None of the numbers in this table were measured. They are the formation energy and mean nearest-neighbour distance of 6 crystals that contain iron, computed with GAM in VASP.

| crystal | structure | formation energy (eV/atom) | mean nearest-neighbour distance (Å) |
|---|---|---|---|
| AlFeO3 | R3c | -1.66 | 1.91 |
| Sc2Ga4FeGe2 | I4/mmm | -0.33 | 2.59 |
| Sc2Al4FeGe2 | I4/mmm | -0.19 | 2.57 |
| Sc2Zn4FeGe2 | I4/mmm | -0.05 | 2.66 |
| Sc2FeGe2Sn4 | I4/mmm | 0.04 | 2.69 |
| Mn2FeP6C6 | P-31m | 0.69 | 1.71 |

Of all the crystals in the table, Sc2FeGe2Sn4 has the largest mean nearest-neighbour distance, at 2.69 Å, and Mn2FeP6C6 has the smallest, at 1.71 Å. There is no evident pattern connecting the mean nearest-neighbour distance with the formation energy among these crystals.